## Ionisation energy and minimum direct gap for a set of films with (11-20) faces that contain nitrogen

For 16 films with (11-20) faces that contain nitrogen, the table gives the ionisation energy and minimum direct gap. These are calculated values, obtained with PBE in GPAW. Structures were relaxed with PBEsol first, and the properties were then calculated on those fixed structures with a different method.

\begin{tabular}{lrrrr}
\hline
crystal & crystal structure & film & ionisation energy (eV) & minimum direct gap (eV) \\
\hline
BN(11-20) & wurtzite & 5.1 Å & 6.56 & 3.93 \\
Ga2PN(11-20) & P3m1 & 3.5 Å & 5.47 & 2.33 \\
Ga2AsN(11-20) & R3m & 3.6 Å & 5.31 & 2.24 \\
Al3Ga2B5N10(11-20) & – & 7 Å, Ga at the surface & 5.12 & 2.11 \\
Sc2Al3B5N10(11-20) & – & 7 Å, Sc at the surface & 3.25 & 1.89 \\
GaInSbN(11-20) & P3m1 & 3.9 Å & 4.75 & 1.51 \\
GaBSbN(11-20) & P3m1 & 3.4 Å & 4.55 & 1.51 \\
ScAl2InN4(11-20) & P3m1 & 8.3 Å & 4.78 & 1.46 \\
Al3InN4(11-20) & P3m1 & 8.0 Å & 5.32 & 1.43 \\
Ca2IN(11-20) & R-3m & 7.5 Å & 3.39 & 1.38 \\
B3PN2(11-20) & P3m1 & 5.5 Å & 5.05 & 1.10 \\
MgTiIn2N4(11-20) & P-6m2 & 7.0 Å & 4.65 & 0.86 \\
Al2PN(11-20) & R3m & 5.2 Å & 5.19 & 0.83 \\
HgSnN2(11-20) & R3m & 7.1 Å & 5.18 & 0.52 \\
Cd3Hg2Ge5N10(11-20) & – & 8 Å, Hg at the surface & 5.36 & 0.47 \\
ZnGeN2(11-20) & R3m & 9.6 Å & 5.29 & 0.35 \\
\hline
\end{tabular}

There is no clear trend linking the ionisation energy to the minimum direct gap in this set. The ionisation energy barely separates Ga2AsN(11-20) from ZnGeN2(11-20), 5.31 eV against 5.29 eV, while the minimum direct gap does: 2.24 eV for Ga2AsN(11-20) and 0.35 eV for ZnGeN2(11-20). The highest ionisation energy in the table belongs to BN(11-20), at 6.56 eV. At the other end, Sc2Al3B5N10(11-20) has the lowest ionisation energy, at 3.25 eV.